# Crystals that contain aluminium: calculated elastic constant C44, Poisson's ratio, elastic constant C11 and formation energy

Calculations with PBEsol in VASP 6.6.1 give the elastic constant C44, Poisson's ratio, elastic constant C11 and formation energy listed below for 9 crystals that contain aluminium.

| crystal | structure | C44 (GPa) | Poisson's ratio | C11 (GPa) | formation energy (eV/atom) |
|---|---|---|---|---|---|
| Li2AlRh | F-43m | 60.7 | 0.3013 | 116 | −0.4496 |
| LiZrAlPd | F-43m | 96.3 | 0.2591 | 181 | −0.6512 |
| YScAl2N4 | R-3m | 123.6 | 0.2500 | 403 | −1.5061 |
| ScAlO3 | cubic perovskite | 130.1 | 0.2357 | 422 | −2.9854 |
| ZnAlSbS | R3m | 25.9 | 0.2907 | 94 | −0.3874 |
| Al2GaInSb4 | R3m | 23.2 | 0.2768 | 89 | −0.0898 |
| ZrTa3Al2C2 | P3m1 | 143.7 | 0.2292 | 339 | −0.6144 |
| Al2Cu | antifluorite | 65.4 | 0.2605 | 171 | −0.1778 |
| AlGa2PN2 | I-4m2 | 97.2 | 0.2703 | 278 | −0.6355 |

Of all crystals listed, Al2GaInSb4 has the highest formation energy (−0.0898 eV/atom), while ScAlO3 has the lowest (−2.9854 eV/atom). On the whole, a higher formation energy goes together with a lower elastic constant C11 in this table. One exception concerns ZrTa3Al2C2 and LiZrAlPd. The formation energy is higher for ZrTa3Al2C2 (−0.6144 eV/atom) than for LiZrAlPd (−0.6512 eV/atom), while the elastic constant C11 of ZrTa3Al2C2, at 339 GPa, is higher than that of LiZrAlPd, at 181 GPa.